### Computed band gap and electron affinity for films with (010) faces

We calculated the band gap and electron affinity of 8 films with (010) faces. The method was SCAN, and the runs were done in VASP. One point on the geometry. The structures come from an earlier relaxation with PBEsol.

\begin{tabular}{lrrrr}
\hline
crystal & crystal structure & film & band gap (eV) & electron affinity (eV) \\
\hline
GaIn4AsP4(010) & Cm & 6.2 Å & 0.76 & 4.629 \\
GaIn3N4(010) & Cm & 6.9 Å & 0.88 & 4.744 \\
Al4AsP3(010) & Cm & 9.8 Å & 1.21 & 4.679 \\
MgGeAs2(010) & Pna2\_1 & 4.2 Å & 1.44 & 4.173 \\
Rb2S(010) & Pnma & 10.1 Å & 2.02 & 0.938 \\
CsI3(010) & Pnma & 17.0 Å & 2.06 & 3.782 \\
Mg2SeS(010) & Pmmn & 16.0 Å & 2.55 & 2.684 \\
TiO2(010) & P2\_1/c & 4.9 Å & 3.25 & 3.750 \\
\hline
\end{tabular}

The electron affinity and the band gap tend to go opposite ways. A larger electron affinity usually comes with a smaller band gap. There can be exceptions. Not every pair follows this. For TiO2(010), the electron affinity is 3.750 eV, above the 0.938 eV of Rb2S(010). But the band gap of TiO2(010) is 3.25 eV, which is larger than the 2.02 eV of Rb2S(010).